Overview of bulk modulus, density of states near the Fermi level, volume per atom and Fermi velocity in crystals that contain tantalum

This table collects 6 crystals that contain tantalum. Their bulk modulus, density of states near the Fermi level, volume per atom and Fermi velocity were calculated with GPAW at the LDA level.

| crystal | structure | bulk modulus (GPa) | DOS within 0.2 eV of the Fermi level (states/eV per atom) | volume per atom (Å³) | mean Fermi velocity (×10⁵ m/s) |
|---|---|---|---|---|---|
| TaAg3 | Cu3Au type | 162 | 1.8 | 16.6 | 2.1 |
| TaVF | Cm | 169 | 0.5 | 12.9 | 3.7 |
| TiTaCN | P4/mmm | 338 | 0.4 | 10.0 | 7.8 |
| TaC | zinc blende | 247 | 0.4 | 13.4 | 6.9 |
| TaB2 | P6/mmm | 333 | 0.3 | 8.8 | 9.2 |
| TiTaGe2 | Amm2 | 165 | 0.5 | 15.7 | 5.7 |

- The volume per atom spans from 8.8 Å³ for TaB2 up to 16.6 Å³ for TaAg3.
- There is a general trend in the table for the bulk modulus to be lower where the volume per atom is larger.
- One exception is TiTaCN. Its volume per atom is larger than that of TaB2 (10.0 Å³ against 8.8 Å³), yet its bulk modulus is higher (338 GPa against 333 GPa).